### Values of mean nearest-neighbour distance, formation energy and density in crystals of two elements

Below are 13 crystals of two elements with their mean nearest-neighbour distance, formation energy and density, each calculated with revPBE using ABINIT.

| crystal | structure | mean nearest-neighbour distance (Å) | formation energy (eV/atom) | density (g/cm³) |
|---|---|---|---|---|
| YZr3 | Cu3Au type | 3.3028 | 0.133 | 5.9 |
| CeZr3 | Cu3Au type | 3.2866 | 0.115 | 6.8 |
| LuMg3 | Cu3Au type | 3.2839 | −0.019 | 4.1 |
| ScZr3 | Cu3Au type | 3.2284 | 0.033 | 5.6 |
| CaSi2 | CdI2 type | 2.6254 | −0.344 | 2.4 |
| CaSi2 | R-3m | 2.6229 | −0.365 | 2.4 |
| NbP | NiAs type | 2.5549 | −0.944 | 6.4 |
| NbP | I4_1md | 2.5504 | −1.000 | 6.4 |
| NbP | zinc blende | 2.4294 | −0.085 | 4.7 |
| TaN | WC type | 2.2424 | −1.010 | 14.7 |
| WN | WC type | 2.2084 | 0.063 | 15.8 |
| SiO2 | rutile | 1.7737 | −2.395 | 4.1 |
| SiO2 | I4_1/amd | 1.7705 | −2.362 | 3.7 |

In most pairs of crystals, the one with the larger mean nearest-neighbour distance also has the higher formation energy. Against the trend, the formation energy of CaSi2 (R-3m) is lower than that of WN, −0.365 eV/atom against 0.063 eV/atom, although its mean nearest-neighbour distance is larger, 2.6229 Å against 2.2084 Å.

A mean formation energy of −1.367 eV/atom holds for the 4 crystals that contain silicon, against −0.302 eV/atom for the rest. The table places YZr3 at the top in formation energy with 0.133 eV/atom and SiO2 (rutile) at the bottom with −2.395 eV/atom.